Crystals of space group Imm2 and their volume per atom and density of states near the Fermi level

We ran PBEsol calculations in VASP for 13 crystals of space group Imm2. The table shows the resulting volume per atom and density of states near the Fermi level.

```
crystal	volume per atom (Å³)	DOS within 0.2 eV of the Fermi level (states/eV per atom)
Al2CoNi2	11.64	0.94
FeCoS2	11.80	0.76
V3Co2RuSi3	13.85	0.52
InAgBi	24.00	0.42
CoNiMoSi6	13.66	0.29
SrCaTa2O6	12.62	0.27
Ga2SbAsP2	22.32	0.16
RbLaCuO3	15.22	0.15
HfTaSiO6	9.62	0.11
HfTaSnO6	10.71	0.11
HfTaGeO6	10.16	0.09
GeSn5C4	17.91	0.09
Si9C	17.70	0.04
```

We find no clear link between density of states near the Fermi level and volume per atom in this data. Group the crystals by whether they contain cobalt. The 4 that do have a mean density of states near the Fermi level of 0.63 states/eV per atom. Those that do not have a mean of 0.16 states/eV per atom. The density of states near the Fermi level is highest for Al2CoNi2 (0.94 states/eV per atom) and lowest for Si9C (0.04 states/eV per atom).